# Values of shear modulus and volume per atom calculated for crystals of space group Pmm2 that contain molybdenum

The shear modulus and volume per atom reported here for 7 crystals of space group Pmm2 that contain molybdenum are calculated values. They were obtained with UPET, using PET-OMat-S. The mean atomic mass is given for reference and is derived from the chemical formula alone.

```
crystal   shear modulus (GPa)  volume per atom (Å³)  mean atomic mass (u)
IrMoSiGe                59.93                 14.30                 97.22
VMoN2                  196.87                  9.42                 43.73
TaMoN2                 187.83                 10.56                 76.23
NbMoN2                 182.14                 10.61                 54.22
MoGeSnC                 23.73                 19.37                 74.83
AgPtMo2                 63.44                 15.81                123.71
TaWMo2P4               134.74                 14.90                 85.07
```

Where the volume per atom is larger, the shear modulus is mostly lower. Counter to this tendency, the shear modulus of AgPtMo2 (63.44 GPa) is higher than that of IrMoSiGe (59.93 GPa), even though the volume per atom of AgPtMo2 is larger (15.81 Å³ vs 14.30 Å³). Averaged over the 3 crystals that contain nitrogen, the shear modulus is 188.95 GPa. For the other crystals, the average is 70.46 GPa. With 196.87 GPa, VMoN2 has the highest shear modulus of all crystals in the table, whereas the shear modulus of MoGeSnC is lowest, at 23.73 GPa. Along the series VMoN2 196.87 GPa, NbMoN2 182.14 GPa, TaMoN2 187.83 GPa, in which one element is replaced by the one below it in the same group, the shear modulus does not change monotonically. Calculations of this kind do not show whether all of these crystals can be made, and some of them exist only on paper.